## Crystals that contain oxygen: band gaps

GPAW calculations at the HSE06@PBE level were carried out for 8 crystals that contain oxygen, and the resulting band gaps are tabulated below. The geometries used here had been relaxed with PBEsol. Unlike the other values, the mean atomic mass follows from the chemical formula.

```json
[
  {"crystal": "Hf2Cd3SnO9", "structure": "P3m1", "band gap (eV)": 1.67, "mean atomic mass (u)": 63.8},
  {"crystal": "HfSnO4", "structure": "Pmn2_1", "band gap (eV)": 4.09, "mean atomic mass (u)": 60.2},
  {"crystal": "TaInO4", "structure": "P-4m2", "band gap (eV)": 4.63, "mean atomic mass (u)": 60.0},
  {"crystal": "HfGeO3", "structure": "P4mm", "band gap (eV)": 2.41, "mean atomic mass (u)": 59.8},
  {"crystal": "HfGeO4", "structure": "Pmn2_1", "band gap (eV)": 5.65, "mean atomic mass (u)": 52.5},
  {"crystal": "Sr3CaO4", "structure": "Pm-3m", "band gap (eV)": 5.11, "mean atomic mass (u)": 45.9},
  {"crystal": "Mg2Zn2SiGeO8", "structure": "Imm2", "band gap (eV)": 4.47, "mean atomic mass (u)": 29.1},
  {"crystal": "SiGeO4", "structure": "P321", "band gap (eV)": 5.52, "mean atomic mass (u)": 27.5}
]
```

The mean atomic mass is mostly lower where the band gap is larger. Against this trend, the mean atomic mass of HfGeO4 (52.5 u) is higher than that of Mg2Zn2SiGeO8 (29.1 u), even though the band gap of HfGeO4 (5.65 eV) is larger than that of Mg2Zn2SiGeO8 (4.47 eV). Of all entries, the band gap is largest for HfGeO4 (5.65 eV) and smallest for Hf2Cd3SnO9 (1.67 eV). For the 4 crystals that contain hafnium, the band gap averages 3.46 eV, whereas the remaining crystals average 4.93 eV.